Computed band gap and density, crystals that contain arsenic

Below are 17 crystals that contain arsenic with their band gap and density, all calculated with PBEsol+D3 using SIESTA.

| crystal | band gap (eV) | density (g/cm³) |
|---|---|---|
| LiAsI4 (C2/m) | 1.3 | 5.17 |
| GaAlAs2 (Pmn2_1) | 1.2 | 4.49 |
| GaAl3As4 (Cm) | 1.1 | 4.08 |
| Ga3BAs4 (P-43m) | 0.8 | 5.36 |
| Ga4InAs4P (Cm) | 0.5 | 5.18 |
| GaBAs2 (R3m) | 0.5 | 5.28 |
| Ga3InAs4 (P-43m) | 0.2 | 5.40 |
| AlGaIn2As4 (Pm) | 0.2 | 5.13 |
| In5As2P3 (R3m) | 0.2 | 5.12 |
| In4SbAsP2 (P-4m2) | 0.0 | 5.30 |
| In6SbAs2P3 (Cm) | 0.0 | 5.29 |
| In4SbAs3 (Amm2) | 0.0 | 5.63 |
| InAs (zinc blende) | 0.0 | 5.62 |
| Ga5Sb4As (Imm2) | 0.0 | 5.52 |
| In6BAs7 (R3m) | 0.0 | 5.54 |
| Zn2GePbAs4 (C2) | 0.0 | 6.13 |
| As2Te3 (C2/m) | 0.0 | 6.44 |

Where the density is higher, the band gap tends to be smaller. Compare Ga3BAs4 and AlGaIn2As4: Ga3BAs4 has the higher density (5.36 g/cm³, 5.13 g/cm³), but the larger band gap (0.8 eV, 0.2 eV). Compare LiAsI4 (density 5.17 g/cm³, band gap 1.3 eV) with AlGaIn2As4 (density 5.13 g/cm³, band gap 0.2 eV): close in density, clearly apart in band gap.